Crystals of four elements compared by Debye temperature, bulk modulus and mean nearest-neighbour distance

The table lists Debye temperature, bulk modulus and mean nearest-neighbour distance for 13 crystals of four elements. All values were calculated with SOGGA in VASP 6.6.1.

| crystal | elastic Debye temperature (K) | bulk modulus (GPa) | mean nearest-neighbour distance (Å) |
|---|---|---|---|
| Hf2SiGeO8 (I-4m2) | 552.8 | 227.26 | 1.757 |
| Zr2SiGeO8 (I-4m2) | 634.9 | 214.27 | 1.762 |
| Al4SeC2S (I-4) | 582.4 | 113.14 | 2.074 |
| CuAgSi4P6 (Cm) | 456.5 | 103.15 | 2.239 |
| Zn2BeSeS2 (I-4m2) | 373.8 | 80.93 | 2.245 |
| In4SeC2S (I-4) | 297.8 | 84.71 | 2.285 |
| YSc2InN4 (P4/mmm) | 674.2 | 191.14 | 2.309 |
| MgZn2SeS2 (I-4m2) | 307.6 | 68.33 | 2.366 |
| Mg2AlCuSe4 (I-42m) | 251.8 | 59.66 | 2.442 |
| Mg2GaAgSe4 (I-42m) | 213.0 | 54.35 | 2.471 |
| NaGa2AgSe4 (I-4) | 169.5 | 46.12 | 2.478 |
| Ti2Co3PtIr2 (C2/m) | 484.5 | 279.81 | 2.599 |
| InAgTeSe (I2_12_12_1) | 164.0 | 49.86 | 2.643 |

- For bulk modulus, Ti2Co3PtIr2 leads with 279.81 GPa. NaGa2AgSe4 comes last with 46.12 GPa.
- The bulk modulus and the Debye temperature tend to rise together. Crystals with a higher bulk modulus mostly have a higher Debye temperature.
- Not every pair fits. For Ti2Co3PtIr2, the bulk modulus is 279.81 GPa, higher than the 191.14 GPa of YSc2InN4. Its Debye temperature of 484.5 K is lower than the 674.2 K of YSc2InN4.